**Calculated electron affinity and band gap for films that contain oxygen**

This table gives calculated values of the electron affinity and band gap for 7 films that contain oxygen. All calculations were carried out with PBE+D3(BJ) in CP2K 2026.2. Structural relaxation was done beforehand, with PBEsol.

| crystal | crystal structure | film | electron affinity (eV) | band gap (eV) |
|---|---|---|---|---|
| MgZnO2(11-20) | P3m1 | 4.9 Å | 3.41 | 2.22 |
| Mg2Sn3O8(100) | C2/m | 4.9 Å | 3.32 | 2.72 |
| Ga2O3(0001) | R-3c | 9.0 Å | 4.10 | 2.89 |
| K2HgO2(100) | I4/mmm | 3.9 Å | 0.91 | 1.83 |
| Mg2As2O7(110) | C2/m | 10.2 Å | 4.47 | 3.20 |
| Ge2SnO6(001) | C2/c | 5.3 Å | 5.72 | 1.25 |
| Mg3Zn2O5(001) | Immm | 22.5 Å | 2.86 | 1.40 |

At the top of the range for band gap is Mg2As2O7(110), with 3.20 eV. At the bottom is Ge2SnO6(001), with 1.25 eV. The electron affinity and the band gap do not appear to be related in any clear way for these crystals.